Defect formation energy and maximum atomic spin moment of point defects in crystals that contain molybdenum, computed values

Listed here are 6 point defects in crystals that contain molybdenum together with their defect formation energy and maximum atomic spin moment, which were computed with PBEsol using GPAW.

```json
[
  {"crystal": "W3MoO12", "crystal structure": "P4", "defect": "W vacancy (site 3 of 3), cell of 31 atoms", "defect formation energy (eV)": 17.172, "max. spin moment of an atom (μB)": 0.2},
  {"crystal": "GaMo4Se8", "crystal structure": "F-43m", "defect": "Mo-on-Se antisite (4-fold site), cell of 26 atoms", "defect formation energy (eV)": 3.934, "max. spin moment of an atom (μB)": 0.0},
  {"crystal": "MoTe2", "crystal structure": "–", "defect": "Mo-on-Te antisite, sheet, cell of 36 atoms", "defect formation energy (eV)": 3.883, "max. spin moment of an atom (μB)": 1.1},
  {"crystal": "K2MoCl6", "crystal structure": "Fm-3m", "defect": "Cl interstitial, cell of 37 atoms", "defect formation energy (eV)": 3.208, "max. spin moment of an atom (μB)": 1.7},
  {"crystal": "GaMo4S8", "crystal structure": "F-43m", "defect": "Mo vacancy, cell of 25 atoms", "defect formation energy (eV)": 2.995, "max. spin moment of an atom (μB)": 0.0},
  {"crystal": "MoPO5", "crystal structure": "P4/n", "defect": "P-on-Mo antisite, cell of 28 atoms", "defect formation energy (eV)": 2.099, "max. spin moment of an atom (μB)": 0.8}
]
```

Of all the crystals in the table, the W vacancy in W3MoO12 shows the highest defect formation energy (17.172 eV) and the P-on-Mo antisite in MoPO5 the lowest (2.099 eV). The values give no clear sign that the maximum atomic spin moment depends on the defect formation energy here. The Mo-on-Se antisite in GaMo4Se8 and the Mo-on-Te antisite in MoTe2 have nearly the same defect formation energy, 3.934 eV and 3.883 eV, but clearly different values of the maximum atomic spin moment, 0.0 μB and 1.1 μB.